Results for point defects in crystals that contain manganese: distance to the site's neighbours and change in volume per atom

Below are calculated values of distance to the site's neighbours and change in volume per atom for 10 point defects in crystals that contain manganese. All calculations used PET-OMat-S in UPET.

```
crystal     crystal structure                      defect  mean distance to neighbours (Å)  change in volume (%)
MnGaGe                 P4/nmm                      25% Ti                           2.7131                 4.525
TiMn2                P6_3/mmc                    8.33% Hf                           2.8464                 0.958
MnAuSn           half-Heusler                    12.5% Zn                           2.7566                 0.189
ZrMn4Al8               I4/mmm                    6.25% Ga                           2.8620                 0.102
MnCoSb4                  P2/m  Fe-doped, cell of 24 atoms                           2.5668                 0.047
Mn2CoNi9               P4/mmm  Fe-doped, cell of 48 atoms                           2.4997                −0.191
Ca2MnFeSi2              P-4m2  Ni-doped, cell of 24 atoms                           2.4068                −0.361
MnPtSn           half-Heusler                      25% Ir                           2.6648                −0.590
MnGa4                   Im-3m  Fe-doped, cell of 30 atoms                           2.4930                −0.775
MnNiSb           half-Heusler                    12.5% Ge                           2.4887                −2.117
```

The change in volume per atom is largest for MnGaGe with 25% Ti, at 4.525 %, and smallest for MnNiSb with 12.5% Ge, at −2.117 %. Most crystals with a larger change in volume per atom also show a larger distance to the site's neighbours. MnGaGe with 25% Ti departs from the tendency relative to ZrMn4Al8 with 6.25% Ga: a larger change in volume per atom (4.525 % against 0.102 %) with a smaller distance to the site's neighbours (2.7131 Å against 2.8620 Å).